# Maximum shift of a host atom and outward shift of the neighbours for a set of point defects in crystals that contain phosphorus

The table lists the maximum shift of a host atom and outward shift of the neighbours of 15 point defects in crystals that contain phosphorus. All values were calculated with SevenNet-0 in SevenNet.

| crystal | crystal structure | defect | max. shift of a host atom (Å) | mean outward shift of neighbours (Å) |
|---|---|---|---|---|
| Al3Ga2As2P3 | Imm2 | Ga-on-As antisite, cell of 30 atoms | 0.083 | 0.05 |
| Al3AsP2 | P3m1 | Al vacancy (next to 4 P), cell of 23 atoms | 0.323 | -0.24 |
| AlGaPt10P2 | Pmmm | P vacancy, cell of 27 atoms | 0.074 | -0.05 |
| LiZnP | half-Heusler | Li-on-Zn antisite, cell of 24 atoms | 0.081 | 0.01 |
| Si2P2S | Cmc2_1 | Si vacancy, cell of 29 atoms | 0.952 | 0.14 |
| Ga2In2As3P | R3m | Ga-on-In antisite (next to 3 As and 1 P), cell of 32 atoms | 0.144 | -0.13 |
| Al6AsP5 | P3m1 | Al vacancy (site 1 of 6), cell of 47 atoms | 0.355 | -0.27 |
| Ga4SbAs2P | Pm | Ga vacancy (next to 3 As and 1 Sb), −2.4% biaxial strain in the (001) plane, cell of 31 atoms | 0.381 | -0.34 |
| In6Sb2AsP3 | P3m1 | Sb-on-In antisite (site 6 of 6), cell of 36 atoms | 0.104 | 0.09 |
| In2SbP | P-4m2 | Sb vacancy, cell of 31 atoms | 0.576 | -0.49 |
| Ga2SbP | P-4m2 | Sb vacancy, cell of 31 atoms | 0.606 | -0.43 |
| GaIn3SbP3 | Pm | Sb-on-In antisite (next to 3 P and 1 Sb), cell of 32 atoms | 0.138 | 0.06 |
| Al2InP3 | P3m1 | Al-on-P antisite (next to 1 Al and 3 In), cell of 24 atoms | 0.316 | 0.11 |
| Mg2AlInP2O10 | P2_1 | O vacancy (site 7 of 10), cell of 31 atoms | 0.682 | 0.14 |
| Al4In2As3P3 | Cm | P-on-Al antisite (site 3 of 4), cell of 36 atoms | 0.094 | -0.06 |

In this set, the outward shift of the neighbours did not follow the maximum shift of a host atom in any clear way. The 5 crystals that contain antimony averaged -0.22 Å in outward shift of the neighbours, while all other crystals averaged -0.03 Å.